This table lists Fermi velocity, degree of spin polarisation near the Fermi level and net spin moment per atom for 6 crystals of two elements, all calculated with PBEsol in VASP 6.6.1. The structures themselves were relaxed beforehand with PBE.

| crystal | structure | mean Fermi velocity (×10⁵ m/s) | degree of spin polarisation (%) | net moment per atom (μB) |
|---|---|---|---|---|
| CoRu | C2/m | 3.1 | 8 | 0.484 |
| FeRh | CsCl type | 3.0 | 79 | 2.113 |
| Co3Pd | C2/m | 2.9 | 73 | 1.383 |
| CoAu | P4/mmm | 2.8 | 75 | 0.874 |
| Co3Cu | C2/m | 2.7 | 69 | 1.228 |
| AlCo3 | Immm | 2.6 | 61 | 1.077 |

Of all the crystals listed, FeRh comes out with the highest degree of spin polarisation near the Fermi level, 79 %, while CoRu has the lowest, 8 %. Roughly speaking, crystals with a larger net spin moment per atom tend to have a higher degree of spin polarisation near the Fermi level too. It doesn't hold for Co3Cu compared with CoAu. Its net spin moment per atom is larger (1.228 μB against 0.874 μB), yet its degree of spin polarisation near the Fermi level, at 69 %, is lower than that of CoAu, at 75 %.